We run the unnamed code with r2SCAN on 14 films with (110) faces and report their calculated minimum direct gap, electron affinity and surface energy in the table.

\begin{tabular}{lrrrrr}
\hline
crystal & crystal structure & film & minimum direct gap (eV) & electron affinity (eV) & surface energy (J/m²) \\
\hline
KCl(110) & rock salt & 6.8 Å & 4.91 & 1.01 & 0.31 \\
InAgSe2(110) & I-42d & 6.6 Å & 1.75 & 4.15 & 0.35 \\
K2O(110) & antifluorite & 9.0 Å & 1.45 & 1.07 & 0.38 \\
AgCl(110) & rock salt & 21.2 Å & 1.55 & 4.32 & 0.41 \\
HfCu2Se3(110) & C2/m & 7.5 Å & 1.32 & 4.08 & 0.53 \\
TiO2(110) & rutile & 13.0 Å & 2.48 & 5.22 & 0.61 \\
Ga2GeTe(110) & I-42d & 16.8 Å & 0.96 & 3.97 & 0.61 \\
GaP(110) & zinc blende & 3.8 Å & 2.41 & 3.66 & 0.71 \\
GaAlAs2(110) & I-42d & 6.0 Å & 0.75 & 4.85 & 0.84 \\
Li4HN(110) & I4\_1/a & 6.8 Å & 2.18 & 1.31 & 0.85 \\
LaNiBi(110) & half-Heusler & 11.7 Å & 0.21 & 3.22 & 0.95 \\
YSc2N3(110) & I4/mmm & 4.6 Å & 0.78 & 2.25 & 1.12 \\
YPtSb(110) & half-Heusler & 4.6 Å & 0.24 & 3.23 & 1.18 \\
BN(110) & zinc blende & 11.5 Å & 3.59 & 3.82 & 2.98 \\
\hline
\end{tabular}

The electron affinity ranges from 1.01 eV for KCl(110) to 5.22 eV for TiO2(110). Sorting by the electron affinity leaves the surface energy without any clear pattern.